Computed band gaps of crystals of 5 elements

For 10 crystals of 5 elements, we calculated band gaps with PBEsol as implemented in ABINIT 10.8.3, and the results are collected below. The mean atomic mass simply comes from the formula and is not an output of the calculations.

```
crystal,structure,band gap (eV),mean atomic mass (u)
KBe2BO3F2,R32,6.198,17
BaSrZrSnO6,F-43m,4.292,53
SrCaTaGaO6,I-4,4.241,47
Y3ScAl4In4N12,P3m1,1.509,44
Al2GaIn2As2P3,Pm,0.621,60
AlGaIn5BP8,Pm,0.449,58
Al2In2SbAsP2,Pm,0.351,68
Ga2In2SbAs2P,Pm,0.000,84
TiPd2PtSi3Ge,Pm,0.000,77
ZnCuAgSnSe4,I-4,0.000,84
```

Taking the 3 crystals that contain oxygen on their own gives a mean band gap of 4.910 eV, against 0.419 eV for the others. On the whole, a crystal with a larger band gap usually has a lower mean atomic mass. Look at BaSrZrSnO6 and Y3ScAl4In4N12 to see that the rule is not strict: BaSrZrSnO6 has a larger band gap (4.292 eV against 1.509 eV), but a higher mean atomic mass (53 u against 44 u).